For this exercise we took 12 crystals that contain zirconium and calculated their mean nearest-neighbour distance and formation energy with PBEsol, using VASP 6.6.1. The results are in the table.

| crystal | structure | mean nearest-neighbour distance (Å) | formation energy (eV/atom) |
|---|---|---|---|
| ZrTi3N4 | P4/mmm | 2.0881 | -1.8999 |
| CaZrPd4Bi2 | R-3m | 2.7882 | -0.6048 |
| ScZrAl | P3m1 | 2.8385 | -0.3367 |
| MgZrNi2Sb2 | R3m | 2.5906 | -0.6442 |
| CaZrPI | R3m | 2.7521 | -1.1737 |
| Zr2TiSnS8 | C2/m | 2.4852 | -1.1694 |
| ZrCo6Si2Sn4 | P-6m2 | 2.5404 | -0.2808 |
| ZrNb3C2N2 | P3m1 | 2.2104 | -1.0695 |
| Zr4Si5Ge3 | Cm | 2.5906 | -0.7262 |
| ZrRuSi4 | Amm2 | 2.5067 | -0.5115 |
| ZrHfO4 | Cm | 1.9938 | -3.5354 |
| ZrTi2TaO8 | Cmm2 | 1.9790 | -3.1379 |

As a rule, a higher formation energy went along with a larger mean nearest-neighbour distance in this table. The rule was a tendency, and it had exceptions. The trend breaks for ZrRuSi4 and CaZrPI. Although the formation energy of ZrRuSi4 is higher (-0.5115 eV/atom, compared with -1.1737 eV/atom for CaZrPI), the mean nearest-neighbour distance of ZrRuSi4 is smaller (2.5067 Å, compared with 2.7521 Å). The mean nearest-neighbour distance was largest for ScZrAl at 2.8385 Å and smallest for ZrTi2TaO8 at 1.9790 Å. These results did not show whether each of the crystals can be made in practice, and some of them exist only on paper.